This table holds surface energy, density of states near the Fermi level and work function of 8 films that contain molybdenum. Each value is a PBE result from VASP.

| crystal | crystal structure | film | surface energy (J/m²) | DOS within 0.2 eV of the Fermi level (states/eV per atom) | work function (eV) |
|---|---|---|---|---|---|
| WMo4(100) | C2/m | 12.9 Å | 2.9 | 0.7 | 4.152 |
| MoB2(11-20) | R-3m | 7.5 Å | 3.0 | 0.5 | 4.792 |
| NbW2Mo3(010) | Amm2 | 6.8 Å | 3.0 | 0.9 | 4.666 |
| HfMo(010) | Cmmm | 9.8 Å | 1.6 | 1.1 | 4.068 |
| W4Mo(010) | Fmmm | 6.8 Å | 3.2 | 0.9 | 4.831 |
| Ti3Mo4(110) | C2/m | 8.5 Å | 2.6 | 1.3 | 4.321 |
| RuMo(11-20) | WC type | 9.7 Å | 2.6 | 1.1 | 4.252 |
| W2MoSi6(001) | C2/m | 13.4 Å | 2.7 | 0.4 | 4.028 |

Work function and surface energy tend to rise together. A larger work function usually comes with a higher surface energy. Ti3Mo4(110) and WMo4(100) go against this. Ti3Mo4(110) has the larger work function (4.321 eV against 4.152 eV), yet its surface energy is lower: 2.6 J/m² against 2.9 J/m². Of the crystals listed, 4 contain tungsten. For them the surface energy averages 3.0 J/m². The remaining crystals average 2.5 J/m².